## Computed lattice parameter a and shear modulus of crystals with the half-Heusler structure

Here are lattice parameter a and shear modulus for 8 crystals with the half-Heusler structure. The calculations used PBE and were carried out in VASP.

```
crystal,a (Å),shear modulus (GPa)
AlInHg,6.72,3.87
YCdPd,6.68,18.42
AlGaAu,6.11,25.08
LuPtBi,6.67,40.65
LaOF,5.76,47.10
NbNiSi,5.67,70.06
TaNiSi,5.67,71.35
VNiSi,5.48,72.50
```

Where the lattice parameter a is larger, the shear modulus is usually lower. Compare LuPtBi with AlGaAu. The lattice parameter a of LuPtBi, 6.67 Å, is larger than the 6.11 Å of AlGaAu. The shear modulus of LuPtBi, 40.65 GPa, is higher than the 25.08 GPa of AlGaAu. This goes against the tendency.